The table lists the distance to the site's neighbours, density of states near the Fermi level and maximum atomic spin moment of 10 point defects in crystals that contain iron, calculated with PBE in GPAW 26.7.0.

| crystal | crystal structure | defect | mean distance to neighbours (Å) | DOS within 0.4 eV of the Fermi level (states/eV per atom) | max. spin moment of an atom (μB) |
|---|---|---|---|---|---|
| AlFe | CsCl type | Sn-doped, cell of 32 atoms | 2.5628 | 1.07 | 0.88 |
| LuFe2 | cubic Laves | 25% Sc | 2.9710 | 0.90 | 1.82 |
| Fe2B | I4/mcm | 25% C | 2.1555 | 0.76 | 2.08 |
| Fe5Co | P-3m1 | 20% Cu, −0.8% biaxial strain in the (0001) plane | 2.5325 | 1.20 | 2.21 |
| Fe2P | P4/nmm | 6.25% Mn | 2.2236 | 0.95 | 2.32 |
| Fe | bcc | 3.12% Hf | 2.5688 | 0.91 | 2.33 |
| Fe3Co | P4/mmm | 25% Pd | 2.5649 | 0.70 | 2.71 |
| Fe3Co2Ni | P4/mmm | 16.7% Cu, −3% biaxial strain in the (001) plane | 2.4890 | 0.95 | 2.77 |
| Fe9Co7 | Pm-3m | Zn-doped, cell of 32 atoms | 2.5099 | 0.62 | 2.79 |
| Fe2Ni3Pt3 | P4mm | 8.33% Cu | 2.6354 | 0.94 | 3.07 |

The density of states near the Fermi level showed no clear dependence on distance to the site's neighbours across the table.